**Screening of crystals that contain tungsten: minimum optical phonon frequency, mean nearest-neighbour distance and maximum zone-centre phonon frequency without LO shift**

The table below lists the minimum optical phonon frequency, mean nearest-neighbour distance and maximum zone-centre phonon frequency without LO shift of 12 crystals that contain tungsten, calculated with PET-MAD-S 1.6 in UPET.

| crystal | min. optical phonon at Γ (cm⁻¹) | mean nearest-neighbour distance (Å) | max. phonon at Γ, no LO shift (cm⁻¹) |
|---|---|---|---|
| TiW2MoSi5 (Cm) | 132 | 2.59 | 415.49 |
| WSnO5 (Pc) | 26 | 1.87 | 940.87 |
| RuWN (P4/nmm) | 77 | 2.28 | 683.78 |
| RuWMo2 (Heusler) | 89 | 2.71 | 169.03 |
| TaAl6W (C2/m) | 121 | 2.69 | 381.62 |
| Ga3W (I4/mmm) | 115 | 2.68 | 212.55 |
| WO3 (P4/ncc) | -99 | 1.81 | 1025.86 |
| W4MoN5 (P-6m2) | 49 | 2.17 | 500.30 |
| W3MoSe12 (P4) | -44 | 2.35 | 365.92 |
| Nb3W (Fm-3m) | 125 | 2.84 | 194.27 |
| HfTaW2Mo2 (Imm2) | 123 | 2.78 | 322.52 |
| WSO6 (P42_12) | -582 | 1.69 | 1278.10 |

The largest mean nearest-neighbour distance in the table belongs to Nb3W, with 2.84 Å. At the other end of the range lies WSO6, with 1.69 Å. Crystals with a larger mean nearest-neighbour distance tend to have a lower maximum zone-centre phonon frequency without LO shift, although the trend is not without exceptions. One departure from the trend concerns TiW2MoSi5 and W3MoSe12. With 2.59 Å against 2.35 Å, TiW2MoSi5 has the larger mean nearest-neighbour distance, but its maximum zone-centre phonon frequency without LO shift (415.49 cm⁻¹) is higher than that of W3MoSe12 (365.92 cm⁻¹). Where a phonon frequency in the table is listed as negative, it stands for an imaginary frequency, and the structure is accordingly not stable in this form.